The table below lists the density, effective electron mass and band gap of 8 crystals that contain selenium. All values were calculated with PBE using GPAW.

| crystal | structure | density (g/cm³) | electron mass (mₑ) | band gap (eV) |
|---|---|---|---|---|
| FeSeS | P2/m | 6.0 | 1.962 | 0.4 |
| CdSe | wurtzite | 5.4 | 0.058 | 0.5 |
| GaInCdSe4 | I-4 | 5.1 | 0.123 | 1.1 |
| CaSe | rock salt | 3.7 | 0.406 | 2.1 |
| HfSeS | R3m | 6.4 | 0.275 | 0.3 |
| Zn3HgSe2S2 | P3m1 | 5.5 | 0.084 | 0.7 |
| GeSnTeSe | R3m | 5.9 | 0.374 | 0.4 |
| MgPb2TeSe2 | P-3m1 | 7.0 | 0.221 | 0.5 |

The largest band gap in the table is found for CaSe (2.1 eV), and the smallest band gap for HfSeS (0.3 eV). As a rule, though not without exceptions, the crystals with the higher densities are those with the smaller band gaps. An exception is provided by MgPb2TeSe2 and FeSeS. The density is higher for MgPb2TeSe2, at 7.0 g/cm³ compared with 6.0 g/cm³, yet the band gap of MgPb2TeSe2 is larger, at 0.5 eV compared with 0.4 eV.